**Elastic constant C12, Poisson's ratio and formation energy of crystals that contain barium: calculated values**

For 8 crystals that contain barium, the elastic constant C12, Poisson's ratio and formation energy were calculated with the unnamed plane-wave code at the PBEsol level. The results are given in the table.

| crystal | structure | C12 (GPa) | Poisson's ratio | formation energy (eV/atom) |
|---|---|---|---|---|
| Ba2ZrTiS6 | Fm-3m | 45.81 | 0.2838 | −1.80 |
| BaTiS3 | cubic perovskite | 52.77 | 0.2845 | −1.73 |
| BaTiO3 | cubic perovskite | 110.84 | 0.2339 | −3.22 |
| Ba2ZrTiSe6 | Fm-3m | 41.18 | 0.3055 | −1.53 |
| BaTiSe3 | cubic perovskite | 46.57 | 0.3114 | −1.46 |
| Ba2NbGaO6 | P4/mmm | 102.98 | 0.2427 | −2.74 |
| BaSrTi2O6 | R3m | 92.00 | 0.3001 | −3.24 |
| Ba3InO | Pm-3m | 26.00 | 0.2924 | −1.28 |

A tendency is observed for the elastic constant C12 to be lower where the formation energy is higher. BaTiS3 goes against this: its formation energy is higher than that of Ba2ZrTiS6 (−1.73 eV/atom against −1.80 eV/atom), yet its elastic constant C12 is higher (52.77 GPa against 45.81 GPa). The extremes of the formation energy are given by Ba3InO with −1.28 eV/atom at the upper end and by BaSrTi2O6 with −3.24 eV/atom at the lower end. A continuous increase of the formation energy is found in the series BaTiO3 −3.22 eV/atom, BaTiS3 −1.73 eV/atom, BaTiSe3 −1.46 eV/atom, where one element is successively replaced by the one below it in the same group.